## Data set of band gap and electron affinity for films with (11-20) faces

The table below contains 13 films with (11-20) faces. For each of them it gives the band gap and electron affinity, which were calculated with HSEsol using VASP 6.6.1. The calculations use structures that had first been relaxed with PBE.

\begin{tabular}{lrrrr}
\hline
crystal & crystal structure & film & band gap (eV) & electron affinity (eV) \\
\hline
InN(11-20) & wurtzite & 3.6 Å & 1.968 & 4.253 \\
AlGaPN(11-20) & R3m & 7.1 Å & 1.760 & 4.179 \\
Ge2SnTeSe2(11-20) & P3m1 & 8.3 Å & 1.183 & 4.072 \\
In2SbAs(11-20) & P3m1 & 9.1 Å & 1.374 & 3.964 \\
Al2InP2N(11-20) & P3m1 & 7.5 Å & 1.858 & 3.918 \\
AlGa2Sb2As(11-20) & P3m1 & 8.6 Å & 1.407 & 3.858 \\
GaInSb2(11-20) & P3m1 & 9.1 Å & 1.436 & 3.765 \\
GaIn2SbAs2(11-20) & P3m1 & 4.4 Å & 1.896 & 3.591 \\
Cd2SeS(11-20) & P3m1 & 4.3 Å & 3.142 & 3.556 \\
NaAuTe(11-20) & P6\_3/mmc & 7.1 Å & 2.235 & 3.440 \\
MgZnO2(11-20) & R3m & 4.9 Å & 3.552 & 3.122 \\
Sc2AlInN4(11-20) & P3m1 & 5.2 Å & 2.158 & 2.953 \\
NaYbS2(11-20) & R-3m & 7.8 Å & 3.536 & 2.283 \\
\hline
\end{tabular}

The electron affinity and the band gap tend to run in opposite directions here: a larger electron affinity usually comes with a smaller band gap. InN(11-20) and AlGa2Sb2As(11-20) go against this tendency. The electron affinity of InN(11-20) (4.253 eV) is larger than that of AlGa2Sb2As(11-20) (3.858 eV), yet its band gap (1.968 eV) is larger than the band gap of AlGa2Sb2As(11-20) (1.407 eV). GaIn2SbAs2(11-20) and Cd2SeS(11-20) have nearly the same electron affinity (3.591 eV and 3.556 eV), but clearly different values of the band gap: 1.896 eV and 3.142 eV. Of all crystals in the table, MgZnO2(11-20) has the largest band gap (3.552 eV) and Ge2SnTeSe2(11-20) the smallest (1.183 eV). Averaged over the 4 crystals that contain antimony, the band gap is 1.528 eV. For the remaining crystals the mean is 2.377 eV.